**Minimum optical phonon frequency, density, maximum zone-centre phonon frequency without LO shift and mean nearest-neighbour distance of crystals of three elements**

The values in the following table are minimum optical phonon frequency, density, maximum zone-centre phonon frequency without LO shift and mean nearest-neighbour distance for 11 crystals of three elements, all computed with optB88-vdW in CP2K 2026.2.

\begin{tabular}{lrrrrr}
\hline
crystal & structure & min. optical phonon at Γ (cm⁻¹) & density (g/cm³) & max. phonon at Γ, no LO shift (cm⁻¹) & mean nearest-neighbour distance (Å) \\
\hline
KInSe2 & P-4m2 & 39.17 & 3.6 & 214 & 2.782 \\
GaIn5As6 & P-4m2 & -63.18 & 5.2 & 254 & 2.653 \\
Al6CuIr & P-6m2 & -68.02 & 5.5 & 379 & 2.515 \\
GeTeSe & P3m1 & 100.60 & 5.9 & 163 & 2.853 \\
HgCdSe2 & P3m1 & 25.79 & 6.4 & 172 & 2.703 \\
La3InN & Pm-3m & 79.74 & 6.6 & 266 & 2.798 \\
BaAgBi & P6\_3/mmc & 15.16 & 7.3 & 119 & 3.191 \\
BiBrO & P4/nmm & 55.07 & 7.7 & 410 & 2.664 \\
Ti3TlC & Pm-3m & 139.23 & 7.7 & 613 & 2.307 \\
HfSiS & P4/nmm & 88.12 & 7.9 & 335 & 2.608 \\
HfMoN2 & P-6m2 & 81.88 & 11.6 & 511 & 2.208 \\
\hline
\end{tabular}

BaAgBi has the largest mean nearest-neighbour distance here, at 3.191 Å, and HfMoN2 the smallest, at 2.208 Å. Crystals with a larger mean nearest-neighbour distance tend to have a lower maximum zone-centre phonon frequency without LO shift, though not in every case. The tendency does not hold for La3InN and HgCdSe2. Although La3InN has the larger mean nearest-neighbour distance, 2.798 Å compared with 2.703 Å, its maximum zone-centre phonon frequency without LO shift of 266 cm⁻¹ is higher than the 172 cm⁻¹ of HgCdSe2. HgCdSe2 and BiBrO are almost equal in mean nearest-neighbour distance, at 2.703 Å and 2.664 Å, but clearly apart in maximum zone-centre phonon frequency without LO shift, at 172 cm⁻¹ and 410 cm⁻¹. In the phonon table, a negative frequency stands for an imaginary one. An imaginary frequency means that the structure is not stable in this form.